Listed below are the Drude plasma energy and c-axis product of resistivity and mean free path of 7 crystals of two elements, as calculated with LDA in SIESTA. Before these calculations, all structures were relaxed with PBEsol.

```
crystal        Drude plasma energy (eV)  c-axis product of resistivity and mean free path (×10⁻¹⁶ Ω m²)
AuPd (P4/mmm)                     6.560                                                           12.13
TiH2 (I4/mmm)                     3.164                                                           14.38
HfF2 (I4/mmm)                     4.426                                                            5.22
HfH2 (I4/mmm)                     4.033                                                           17.98
ZrH2 (I4/mmm)                     3.749                                                           17.85
PtIr (R-3m)                       8.576                                                            3.87
NaLi5 (P-62m)                     5.890                                                           11.02
```

The Drude plasma energy and the c-axis product of resistivity and mean free path tend to move in opposite directions: where the Drude plasma energy is higher, the c-axis product of resistivity and mean free path is usually smaller. AuPd and HfF2 go against this tendency. With a Drude plasma energy of 6.560 eV, AuPd is above HfF2 (4.426 eV), while the c-axis product of resistivity and mean free path of AuPd, 12.13 ×10⁻¹⁶ Ω m², is larger than that of HfF2, 5.22 ×10⁻¹⁶ Ω m².